**Table of phonon-limited resistivity at 300 K, Drude plasma energy and Debye temperature for crystals of two elements**

Calculations with PBEsol in the unnamed code were carried out for 14 crystals of two elements, and the resulting phonon-limited resistivity at 300 K, Drude plasma energy and Debye temperature are collected in the table.

| crystal | resistivity from phonons at 300 K (μΩ cm) | Drude plasma energy (eV) | elastic Debye temperature (K) |
|---|---|---|---|
| YAl2 (cubic Laves) | 36 | 3.5 | 484.9 |
| WP (WC type) | 10 | 6.0 | 476.6 |
| TaNi3 (I4/mmm) | 9 | 4.3 | 423.4 |
| AlCu (R-3m) | 5 | 8.3 | 400.2 |
| NbMo (CsCl type) | 4 | 8.5 | 398.3 |
| AlIr (CsCl type) | 3 | 4.4 | 380.3 |
| Al4Pt (I4/mmm) | 8 | 7.4 | 366.9 |
| Nb3Cu2 (I4/mmm) | 19 | 5.1 | 359.3 |
| TaW2 (I4/mmm) | 4 | 6.9 | 344.7 |
| Nb2Si (CdI2 type) | 17 | 5.5 | 326.4 |
| Hf4O (Pm-3m) | 19 | 4.8 | 317.1 |
| CaLi (CsCl type) | 7 | 5.4 | 281.6 |
| AlAg (P-3m1) | 8 | 6.7 | 260.1 |
| LaI (NiAs type) | 26 | 3.0 | 235.2 |

When Debye temperature is compared with Drude plasma energy, no clear pattern is found for these crystals. Although the Debye temperature is nearly equal for YAl2 (484.9 K) and WP (476.6 K), their Drude plasma energy differs clearly: 3.5 eV against 6.0 eV. In terms of Debye temperature, YAl2 comes out on top with 484.9 K, and LaI at the bottom with 235.2 K.